Survey of crystals that contain barium: formation energy and elastic constant C44

Each of the 19 crystals that contain barium in the table has its formation energy and elastic constant C44 from a calculation with MACE-MPA-0, run in MACE 0.3.16.

<table>
<tr><th>crystal</th><th>formation energy (eV/atom)</th><th>C44 (GPa)</th></tr>
<tr><td>BaSr3Sb2O (I4mm)</td><td>-1.6275</td><td>20.48</td></tr>
<tr><td>BaSrHfPbO6 (P4_2/mmc)</td><td>-2.6574</td><td>66.42</td></tr>
<tr><td>BaSO4 (F-43m)</td><td>-2.2875</td><td>25.00</td></tr>
<tr><td>BaSiSO2 (P4/mmm)</td><td>-1.7281</td><td>66.89</td></tr>
<tr><td>BaAu4Sb2 (R-3m)</td><td>-0.3487</td><td>6.44</td></tr>
<tr><td>BaSrTi2O6 (Fm-3m)</td><td>-3.2513</td><td>117.28</td></tr>
<tr><td>BaRuSO2 (P4/mmm)</td><td>-1.2767</td><td>30.23</td></tr>
<tr><td>Ba2SnPbO6 (P4/mmm)</td><td>-2.0717</td><td>59.01</td></tr>
<tr><td>BaCd3Te4 (Pm-3m)</td><td>-0.5385</td><td>10.77</td></tr>
<tr><td>Ba3Ta2SnO9 (P-3m1)</td><td>-2.8454</td><td>35.04</td></tr>
<tr><td>Ba2TaPbO6 (P4/mmm)</td><td>-2.5328</td><td>40.30</td></tr>
<tr><td>BaHf2PbO6 (P4/mmm)</td><td>-3.1150</td><td>79.88</td></tr>
<tr><td>BaCa2PbS (P4/mmm)</td><td>-1.0100</td><td>7.90</td></tr>
<tr><td>Ba2ZrHfAs4 (P4mm)</td><td>-0.9739</td><td>8.89</td></tr>
<tr><td>Ba6GaN5 (P6_3/mcm)</td><td>-0.4490</td><td>10.09</td></tr>
<tr><td>BaSrTa2O6 (P4/mmm)</td><td>-3.0050</td><td>51.79</td></tr>
<tr><td>BaMgPCl (P4/nmm)</td><td>-1.3258</td><td>9.34</td></tr>
<tr><td>BaNiCuP2 (I-4m2)</td><td>-0.6505</td><td>35.99</td></tr>
<tr><td>BaCoPdAs2 (I-4m2)</td><td>-0.6212</td><td>27.50</td></tr>
</table>

In general, the formation energy is lower where the elastic constant C44 is higher, though not in every case. Compare BaSiSO2 with Ba3Ta2SnO9: a higher elastic constant C44 for BaSiSO2 (66.89 GPa against 35.04 GPa) comes with a higher formation energy (-1.7281 eV/atom against -2.8454 eV/atom). The elastic constant C44 ranges from 6.44 GPa for BaAu4Sb2 to 117.28 GPa for BaSrTi2O6. The 11 crystals that contain oxygen have a mean elastic constant C44 of 53.85 GPa, the others one of 14.62 GPa.

Calculations of this kind do not show whether all of these crystals can be made. Some of them exist only on paper.